The following table gives calculated maximum shift of a host atom, defect formation energy and density of states near the Fermi level for 12 oxygen interstitials in crystals that contain carbon. The calculations used PBEsol and were carried out with the unnamed plane-wave code.

| crystal | crystal structure | defect | max. shift of a host atom (Å) | defect formation energy (eV) | DOS within 0.4 eV of the Fermi level (states/eV per atom) |
|---|---|---|---|---|---|
| Nb4WCN4 | P3m1 | O interstitial, cell of 41 atoms | 0.72 | 2.17 | 0.23 |
| Nb3P2C | R32 | O interstitial, cell of 25 atoms | 0.66 | -2.67 | 0.47 |
| Hf3Al4C6 | R-3m | O interstitial, cell of 53 atoms | 0.28 | -0.68 | 0.14 |
| Si4GeC | P3m1 | O interstitial, cell of 25 atoms | 0.41 | -3.01 | 0.11 |
| Ta4Nb4CN3 | P3m1 | O interstitial, cell of 49 atoms | 0.10 | -2.63 | 0.40 |
| Zr2CN | R-3m | O interstitial, cell of 29 atoms | 0.27 | -0.31 | 0.21 |
| Hf2CO | R-3m | O interstitial, cell of 29 atoms | 0.42 | -3.13 | 0.23 |
| ScNbC2 | R-3m | O interstitial, cell of 29 atoms | 0.14 | 0.28 | 0.20 |
| Nb5CN4 | I4/m | O interstitial, cell of 31 atoms | 0.46 | 1.31 | 0.38 |
| ZrTa4C5 | C2/m | O interstitial, cell of 31 atoms | 0.33 | 1.56 | 0.27 |
| Si3C | Pm | O interstitial, cell of 25 atoms | 0.65 | -3.28 | 0.17 |
| HfTaNbC3 | I4mm | O interstitial, cell of 31 atoms | 0.33 | 1.46 | 0.28 |

The maximum shift of a host atom ranges from 0.10 Å for the O interstitial in Ta4Nb4CN3 to 0.72 Å for the O interstitial in Nb4WCN4. Within the present data, the density of states near the Fermi level gives little indication of the maximum shift of a host atom. Separating the 3 crystals that contain tantalum from the others gives mean values of the maximum shift of a host atom of 0.25 Å and 0.45 Å, respectively.

All defects in this set are neutral. Their energies refer to exchange of atoms with the pure elements.